This table reports the band gaps of 9 crystals that contain gallium, calculated with PBEsol+D3(BJ) using Quantum ESPRESSO. Before these calculations, the structures had been relaxed with PBEsol. No calculation is involved in the mean atomic mass, which follows from the composition given by the formula.

| crystal | mean atomic mass (u) | band gap (eV) |
|---|---|---|
| GaInSb2 (R3m) | 107.02 | 0.000 |
| GaInSb2 (P3m1) | 107.02 | 0.000 |
| GaInSbAs (P3m1) | 95.31 | 0.000 |
| Ga4Sb3As (I-42m) | 89.89 | 0.000 |
| SrGa2As2 (P2_1/c) | 75.38 | 0.937 |
| AlGaInAs3 (P3m1) | 72.72 | 0.149 |
| GaB3SbAs3 (Pmm2) | 56.08 | 0.227 |
| AlGa2P3 (I-4m2) | 43.23 | 1.471 |
| Ga2O3 (R-3c) | 37.49 | 2.731 |

A mean band gap of 0.045 eV is found for the 5 entries that contain antimony, while the remaining entries give 1.322 eV. In most cases, a larger band gap goes together with a lower mean atomic mass. One deviation concerns SrGa2As2 and AlGaInAs3, where the band gap is larger for SrGa2As2 (0.937 eV, compared with 0.149 eV for AlGaInAs3) but the mean atomic mass of SrGa2As2 (75.38 u) is higher than that of AlGaInAs3 (72.72 u).